Films that contain tin and their calculated ionisation energy, minimum direct gap and electron affinity

We calculated the ionisation energy, minimum direct gap and electron affinity of 14 films that contain tin with LAK, using VASP, and the results are collected in the following table. Prior to these calculations, the geometries were relaxed with r2SCAN.

```
crystal,crystal structure,film,ionisation energy (eV),minimum direct gap (eV),electron affinity (eV)
SnO2(001),Pbcn,10.5 Å,7.59,1.16,6.43
HfSnO4(100),Cmmm,13.5 Å,7.78,2.25,5.69
Ge2SnO6(001),C2/c,10.6 Å,7.53,2.02,5.61
SnSeS(110),Imma,5.3 Å,5.98,1.55,4.51
PtSnSe(001),P2_13,12.7 Å,5.15,0.80,4.47
Ge2SnTe2Se(11-20),P3m1,6.3 Å,4.96,1.01,4.13
SnPbTeSe(100),P4/nmm,6.6 Å,4.24,0.53,3.91
GeSnTeSe(11-20),R3m,8.4 Å,4.87,1.14,3.89
SrSnTe2(001),–,"13 Å, Sn at the surface",4.71,0.90,3.82
Sn4PbTe4Se(100),I4/mmm,8.8 Å,4.43,0.67,3.80
Sn2TeSe(11-20),R-3m,4.3 Å,4.78,1.45,3.53
SnSe(001),rock salt,9.0 Å,4.04,0.60,3.50
Si2Ge3Sn(010),Imm2,"18.2 Å, H-capped",4.28,0.98,3.29
Si3Sn(11-20),P3m1,"6.0 Å, H-capped",5.32,2.84,2.75
```

For most of the crystals, a higher ionisation energy goes together with a larger electron affinity. Not all crystals follow this pattern. The ionisation energy is higher for Si3Sn(11-20) (5.32 eV) than for SnPbTeSe(100) (4.24 eV), whereas the electron affinity of Si3Sn(11-20) (2.75 eV) is smaller than that of SnPbTeSe(100) (3.91 eV). The mean electron affinity is 5.91 eV for the 3 crystals that contain oxygen and 3.78 eV for the rest of the set. Among the crystals considered, SnO2(001) has the largest electron affinity (6.43 eV) and Si3Sn(11-20) the smallest (2.75 eV).